**Computed mean nearest-neighbour distance, density and formation energy of selected crystals that contain barium**

The table below lists the mean nearest-neighbour distance, density and formation energy of 12 crystals that contain barium, calculated with LDA in SIESTA. Unlike the other columns, the mean atomic mass was not calculated. It is fixed by the formula of each crystal.

```
crystal     structure  mean nearest-neighbour distance (Å)  density (g/cm³)  mean atomic mass (u)  formation energy (eV/atom)
BaMg2Sb2        P-3m1                               2.9875              4.6                  85.9                      -0.840
Ba3PbO          Pm-3m                               2.9044              6.8                 127.0                      -1.690
BaSi2            R-3m                               2.6917              4.3                  64.5                      -0.423
Ba3SeO2        I4/mmm                               2.6817              5.6                  87.2                      -2.492
BaIr2B2        I4/mmm                               2.3617             10.7                 108.7                      -0.562
BaBiO3           C2/m                               2.2610              8.1                  78.9                      -2.245
BaSrPb2O6        Imm2                               2.2476              8.0                  73.5                      -2.057
BaHf2PbO6        Pmm2                               2.1707              9.6                  79.8                      -3.436
BaSrScTaO6      F-43m                               2.1541              6.9                  54.7                      -3.728
Ba2TaBiO6         R-3                               2.1498              8.3                  76.1                      -2.978
BaHf2SnO6        Pmm2                               2.1450              8.5                  70.9                      -3.406
Ba2GeSnO6      P4/mmm                               2.1234              7.2                  56.2                      -2.551
```

- As the mean nearest-neighbour distance becomes larger, the formation energy mostly becomes higher too, with some exceptions.
- Compare BaHf2PbO6 with Ba2GeSnO6: BaHf2PbO6 has the larger mean nearest-neighbour distance (2.1707 Å against 2.1234 Å) but the lower formation energy (-3.436 eV/atom against -2.551 eV/atom).
- BaMg2Sb2 likewise does not follow the trend when set against BaSi2. Its mean nearest-neighbour distance is larger (2.9875 Å versus 2.6917 Å), whereas its formation energy is lower (-0.840 eV/atom versus -0.423 eV/atom).
- The mean formation energy is -2.731 eV/atom among the 9 crystals that contain oxygen and -0.608 eV/atom among the remainder.

With LDA, calculated volumes tend to be slightly smaller than measured ones, so the densities come out slightly high. Bear in mind that these calculations say nothing about whether every crystal here can be synthesised. Some are known only as computed structures.